Calculated mean nearest-neighbour distance and surface energy for films that contain silver

What you see in the table are the mean nearest-neighbour distance and surface energy of 10 films that contain silver, calculated with r2SCAN using VASP 6.6.1.

| crystal | crystal structure | film | mean nearest-neighbour distance (Å) | surface energy (J/m²) |
|---|---|---|---|---|
| InAgO2(10-10) | R-3m | 5.7 Å | 2.036 | 1.35 |
| Ag2PdO2(010) | Immm | 9.1 Å | 2.143 | 0.94 |
| NiCu2Ag(100) | I-4m2 | 5.5 Å | 2.545 | 1.61 |
| Cu2AgPt(110) | Pmm2 | 6.6 Å | 2.590 | 1.29 |
| AgRu(11-20) | R-3m | 9.5 Å | 2.622 | 1.62 |
| AgCl(001) | rock salt | 21.8 Å | 2.755 | 0.23 |
| InAg2Au(11-20) | P3m1 | 4.5 Å | 2.761 | 0.76 |
| LaAgSb2(100) | P4/nmm | 8.8 Å | 2.905 | 0.89 |
| InAg3(111) | Cu3Au type | 9.6 Å | 2.934 | 0.71 |
| Ag3Sn(0001) | P6_3/mmc | 4.7 Å | 2.947 | 0.71 |

Roughly speaking, the crystals with the higher surface energy are the ones with the smaller mean nearest-neighbour distance, though there are exceptions. One pair that breaks the pattern is AgRu(11-20) and Ag2PdO2(010). The surface energy of AgRu(11-20) is 1.62 J/m² and that of Ag2PdO2(010) is 0.94 J/m², yet the mean nearest-neighbour distance of AgRu(11-20), 2.622 Å, is larger than the 2.143 Å of Ag2PdO2(010). The surface energy spans from 0.23 J/m² for AgCl(001) up to 1.62 J/m² for AgRu(11-20).